**Computed maximum gap near the Fermi level and substitution energy for a set of arsenic-doped crystals that contain sulfur**

Listed below are the maximum gap near the Fermi level and substitution energy of 10 arsenic-doped crystals that contain sulfur, each of them calculated at the PBE+D3(BJ) level with the unnamed code.

```
crystal,crystal structure,defect,max. gap near the Fermi level (eV),substitution energy (eV)
WMo3Se3S5,Pm,"As-doped, cell of 24 atoms",0.6,1.39
Mo4TeSe4S3,Cm,"As-doped, cell of 24 atoms",0.4,1.42
W4SeS7,P3m1,"As-doped, cell of 48 atoms",0.7,1.57
SiSeS,Pban,"As-doped, cell of 48 atoms",0.9,1.60
WS2,R3m,"As-doped, cell of 36 atoms",0.8,2.04
W2SeS3,P3m1,"As-doped, cell of 24 atoms",0.7,2.05
MoSeS,R3m,"As-doped, −3% biaxial strain in the (0001) plane, cell of 36 atoms",0.6,2.11
W3MoS8,Pmm2,"As-doped, cell of 24 atoms",0.6,2.11
WSeS,C2/m,"As-doped, cell of 24 atoms",0.7,2.16
Hf2Sn2Se3S5,Cm,"As-doped, cell of 24 atoms",0.2,2.69
```

Within this set, As-doped Hf2Sn2Se3S5 has the highest substitution energy, at 2.69 eV, whereas As-doped WMo3Se3S5 has the lowest substitution energy, at 1.39 eV. No clear relation between the substitution energy and the maximum gap near the Fermi level emerges from these results. The defects considered here are neutral, and their energies refer to atoms exchanged with the pure elements.